### Table of crystals of space group P3m1 with their formation energy, effective electron mass and minimum direct gap

For 10 crystals of space group P3m1, the table gives formation energy, effective electron mass and minimum direct gap. Everything in it was computed with PBE in ABINIT 10.8.3.

<table>
<tr><th>crystal</th><th>formation energy (eV/atom)</th><th>electron mass (mₑ)</th><th>minimum direct gap (eV)</th></tr>
<tr><td>MgZn5Cd2Te8</td><td>-0.4934</td><td>0.08</td><td>0.883</td></tr>
<tr><td>MgZn5Cd2Se8</td><td>-0.7349</td><td>0.09</td><td>0.874</td></tr>
<tr><td>Na3Li3Sb2</td><td>-0.4790</td><td>0.12</td><td>0.903</td></tr>
<tr><td>MgZnSe2</td><td>-0.9733</td><td>0.14</td><td>1.574</td></tr>
<tr><td>YScAlN3</td><td>-1.4623</td><td>0.29</td><td>1.533</td></tr>
<tr><td>NaCuCl2</td><td>-1.0531</td><td>0.33</td><td>0.982</td></tr>
<tr><td>Sc5Al3N8</td><td>-1.5052</td><td>0.36</td><td>3.027</td></tr>
<tr><td>YScGaN3</td><td>-1.1307</td><td>0.37</td><td>1.838</td></tr>
<tr><td>Si7SnC8</td><td>-0.0606</td><td>0.39</td><td>2.534</td></tr>
<tr><td>YScInN3</td><td>-1.0708</td><td>0.47</td><td>2.055</td></tr>
</table>

Crystals with a larger effective electron mass mostly have a larger minimum direct gap as well, though not in every case. NaCuCl2 and MgZnSe2 go against it. The effective electron mass of NaCuCl2 is larger than that of MgZnSe2 (0.33 mₑ and 0.14 mₑ), but the minimum direct gap of NaCuCl2 is smaller: 0.982 eV compared with 1.574 eV. A further case is YScInN3 versus Sc5Al3N8: with 0.47 mₑ against 0.36 mₑ, YScInN3 has a larger effective electron mass, but with 2.055 eV against 3.027 eV, its minimum direct gap is smaller. Taking the 3 crystals that contain magnesium as one group, their mean effective electron mass is 0.10 mₑ, while the other crystals average 0.33 mₑ. The largest effective electron mass here belongs to YScInN3, at 0.47 mₑ. The smallest effective electron mass belongs to MgZn5Cd2Te8, at 0.08 mₑ.